**Bulk modulus and elastic constant C11 of crystals of three elements**

The values of bulk modulus and elastic constant C11 in this table are calculated, not measured. They come from MACE-MPA-0 runs in MACE 0.3.16 for 11 crystals of three elements.

| crystal | bulk modulus (GPa) | C11 (GPa) |
|---|---|---|
| Hf3Nb3Si2 (R32) | 176.9 | 276 |
| CdGeN2 (I-42d) | 145.0 | 210 |
| Zr2TiSe6 (P-3m1) | 80.7 | 203 |
| Be4CdAu3 (R3) | 146.6 | 198 |
| Ti6GaPb (Pm-3) | 104.7 | 167 |
| ScSn3As4 (Pm-3m) | 72.8 | 161 |
| Mg5TeS4 (R-3m) | 64.7 | 112 |
| In3Sb2P (I-4m2) | 47.1 | 79 |
| Y2Te2Se (P-6m2) | 41.0 | 68 |
| CsErSe4 (P4/nbm) | 38.2 | 65 |
| Mg4Te3Se (P-4m2) | 39.3 | 62 |

- Of all entries, Hf3Nb3Si2 shows the highest bulk modulus (176.9 GPa). The lowest bulk modulus belongs to CsErSe4 (38.2 GPa).
- A higher elastic constant C11 usually goes with a higher bulk modulus here. This is a tendency, not a strict rule.
- CdGeN2 has a higher elastic constant C11 than Be4CdAu3, at 210 GPa against 198 GPa. Yet its bulk modulus is lower, at 145.0 GPa against 146.6 GPa.
- Averaged over the 4 crystals that contain selenium, the bulk modulus is 49.8 GPa. Averaged over all others, it is 108.3 GPa.